Calculated density and mean nearest-neighbour distance of crystals that contain strontium

For 13 crystals that contain strontium, the table gives density and mean nearest-neighbour distance as calculated with PBEsol in GPAW. The mean atomic mass follows directly from each formula.

```
crystal      structure  density (g/cm³)  mean nearest-neighbour distance (Å)  mean atomic mass (u)
SrCaNb2O6         Imm2             5.43                                 2.10                    41
Sr2CaRu3O9      P4/mmm             6.21                                 2.10                    44
Ba2SrTiMoO8        R3m             5.02                                 1.95                    49
Sr2ZrHfO6       P4/mcc             6.59                                 2.18                    54
BaSrO2            R-3m             5.64                                 2.64                    64
Sr2TaBiO6       P4/mmm             7.27                                 2.23                    66
Sr6TeCN2        P4/mmm             4.55                                 2.70                    69
SrNi2Ge2        I4/mmm             6.70                                 2.53                    70
SrCo2As2        I4/mmm             6.72                                 2.49                    71
SrZrZn6Ge3         P-6             6.79                                 2.60                    72
SrCaSn            Pnma             4.03                                 3.25                    82
BaSr3            Fm-3m             3.14                                 4.10                   100
SrCdBiF         P4/nmm             7.45                                 2.75                   107
```

Mean nearest-neighbour distance and mean atomic mass tend to rise together, with a larger mean nearest-neighbour distance mostly paired with a higher mean atomic mass. BaSrO2 and SrCo2As2 run against this: BaSrO2 has the larger mean nearest-neighbour distance (2.64 Å against 2.49 Å), yet its mean atomic mass is lower (64 u against 71 u). Similar mean nearest-neighbour distance does not mean similar mean atomic mass: Sr6TeCN2 and SrCdBiF have 2.70 Å and 2.75 Å, but 69 u and 107 u.